Here are calculated formation energy and density of states near the Fermi level for 10 crystals of three elements. The calculations were done with PBE in GPAW 26.7.0. The mean atomic mass column comes from the chemical formula alone.

| crystal | structure | mean atomic mass (u) | formation energy (eV/atom) | DOS within 0.2 eV of the Fermi level (states/eV per atom) |
|---|---|---|---|---|
| PdReAs | P-62m | 123 | 0.3585 | 0.79 |
| Sc2AlAg5 | R-3m | 82 | -0.2685 | 0.61 |
| Ni2PI | Pmn2_1 | 69 | -0.1401 | 0.59 |
| MnRh2Ge | Heusler | 83 | -0.4052 | 0.51 |
| Ni4Hg3Sn3 | P2/m | 119 | -0.0160 | 0.49 |
| ZrAl2Ge | Pmm2 | 54 | -0.2717 | 0.39 |
| GaNi2As | Pmn2_1 | 66 | -0.3366 | 0.39 |
| InCd2O | Cmcm | 89 | -0.3633 | 0.29 |
| Co2NiSi6 | Immm | 38 | -0.4504 | 0.25 |
| Hf3As2S3 | P-62m | 98 | -1.0987 | 0.15 |

Crystals with a higher formation energy mostly have a higher density of states near the Fermi level as well, though not in every case. One exception is ZrAl2Ge: its formation energy is higher than that of MnRh2Ge (-0.2717 eV/atom against -0.4052 eV/atom), yet its density of states near the Fermi level is lower (0.39 states/eV per atom against 0.51 states/eV per atom). Of all entries, PdReAs has the highest density of states near the Fermi level, at 0.79 states/eV per atom, and Hf3As2S3 has the lowest, at 0.15 states/eV per atom.